This table shows the Young's modulus, bulk modulus and density of 17 crystals that contain lithium. None of the values is measured: all were calculated in UPET with PET-OMat-S.

| crystal | Young's modulus (GPa) | bulk modulus (GPa) | density (g/cm³) |
|---|---|---|---|
| Li2TaPO6 (P4/m) | 314.4 | 181 | 5.5 |
| Li2NbSbO6 (R-3) | 226.4 | 140 | 4.9 |
| NaLi3Ge8N12 (Cm) | 203.9 | 123 | 4.7 |
| LiFe3Co3SiGe3 (R3m) | 191.5 | 148 | 7.3 |
| LiPd3Pt6 (Pm) | 160.4 | 190 | 16.4 |
| Li2AlGaGe2 (Ima2) | 113.7 | 61 | 3.9 |
| NaLi2LaP2 (P-3m1) | 96.5 | 50 | 3.4 |
| Li4WO4 (I4/m) | 86.5 | 77 | 4.7 |
| Li4Fe4SbAsP2 (I4mm) | 82.8 | 59 | 4.8 |
| Li3Al2Pd3 (Pmm2) | 79.4 | 91 | 5.7 |
| Li3As (P6_3/mmc) | 71.7 | 35 | 2.5 |
| SrLiGaP2 (I-4m2) | 67.7 | 53 | 3.7 |
| LiMg3Ag4 (Im-3m) | 58.7 | 57 | 5.9 |
| Li2PdH4 (I4/mmm) | 42.6 | 32 | 3.2 |
| LiMg10Pb (P-62m) | 38.8 | 32 | 2.7 |
| Li6CoPb2 (P-62m) | 37.0 | 33 | 5.1 |
| Li4SiGeTe6 (Cm) | 27.5 | 22 | 4.0 |

The density ranges from 2.5 g/cm³ for Li3As to 16.4 g/cm³ for LiPd3Pt6. There is a tendency in the table for the bulk modulus to be higher where the density is higher. An exception is Li6CoPb2. Its density (5.1 g/cm³) is higher than that of Li2AlGaGe2 (3.9 g/cm³), while its bulk modulus (33 GPa) is lower than that of Li2AlGaGe2 (61 GPa). The same kind of exception appears for LiMg3Ag4 and NaLi3Ge8N12. Although the density of LiMg3Ag4 (5.9 g/cm³) is higher than that of NaLi3Ge8N12 (4.7 g/cm³), the bulk modulus of LiMg3Ag4 (57 GPa) is lower than that of NaLi3Ge8N12 (123 GPa). The 3 crystals that contain palladium have a mean density of 8.4 g/cm³, while the others average 4.5 g/cm³.